The table lists the band gap and mean nearest-neighbour distance of 19 crystals with the zinc-blende structure, calculated with vdW-DF-cx in SIESTA 5.4.2. The mean atomic mass in the table is not a result of the calculations but follows directly from the chemical formula.

```
crystal  band gap (eV)  mean atomic mass (u)  mean nearest-neighbour distance (Å)
BN                 4.5                    12                                1.571
GaP                1.6                    50                                2.383
AlP                1.6                    29                                2.386
PtGe               0.0                   134                                2.421
SiGe               0.6                    50                                2.425
CuBr               0.9                    72                                2.454
GaS                0.0                    51                                2.555
MgSe               2.7                    52                                2.601
ZrSi               0.0                    60                                2.615
HgSe               0.0                   140                                2.648
InAs               0.0                    95                                2.663
ZnTe               1.2                    96                                2.667
GaSb               0.0                    96                                2.676
AgBr               1.3                    94                                2.695
GePb               0.0                   140                                2.771
GaBi               0.0                   139                                2.775
InSe               0.0                    97                                2.838
InSb               0.0                   118                                2.848
BaS                2.9                    85                                3.024
```

The mean nearest-neighbour distance ranges from 1.571 Å for BN to 3.024 Å for BaS. Crystals with a larger mean nearest-neighbour distance tend to have a higher mean atomic mass as well. One counterexample is BaS, whose mean nearest-neighbour distance of 3.024 Å is larger than that of HgSe (2.648 Å), although its mean atomic mass, 85 u, is lower than the 140 u of HgSe. The same holds for AgBr and PtGe: although AgBr has a larger mean nearest-neighbour distance, 2.695 Å compared with 2.421 Å, its mean atomic mass (94 u) is lower than that of PtGe (134 u). GaP and PtGe have nearly the same mean nearest-neighbour distance (2.383 Å and 2.421 Å) but clearly different values of the mean atomic mass: 50 u and 134 u.